### Calculated electron affinity, minimum direct gap and ionisation energy for films with (001) faces that contain oxygen

This table collects calculated electron affinity, minimum direct gap and ionisation energy for 10 films with (001) faces that contain oxygen. The method throughout is PW91, and the program is GPAW. All structures were first relaxed with PBE. Only then were the listed properties calculated, with a different method.

```
crystal,crystal structure,film,electron affinity (eV),minimum direct gap (eV),ionisation energy (eV)
NaLuO2(001),I4_1/amd,5.0 Å,1.81,2.74,4.5
HfO2(001),rutile,8.1 Å,2.12,3.20,5.3
MgO(001),rock salt,12.8 Å,1.67,3.61,5.3
MgHf2O5(001),Cmcm,10.5 Å,1.98,3.86,5.5
Ag2CO3(001),P2_1/m,15.0 Å,5.35,0.89,6.1
NbInO4(001),P2/c,7.8 Å,4.34,2.37,6.6
BaWO4(001),I4_1/a,12.9 Å,2.53,4.46,7.0
SnO2(001),Pbcn,10.6 Å,6.87,0.50,7.4
Ga2Ge2O7(001),C2/c,13.9 Å,4.72,2.74,7.4
SiO2(001),P4_12_12,12.4 Å,3.82,4.11,7.9
```

Broadly, the ionisation energy follows the electron affinity: a larger electron affinity mostly goes with a higher ionisation energy. Compare Ag2CO3(001) with SiO2(001): the electron affinity of Ag2CO3(001) is larger (5.35 eV against 3.82 eV), while its ionisation energy is lower (6.1 eV against 7.9 eV). This runs against the tendency. Of the crystals listed, SnO2(001) has the largest electron affinity, at 6.87 eV, and MgO(001) has the smallest electron affinity, at 1.67 eV.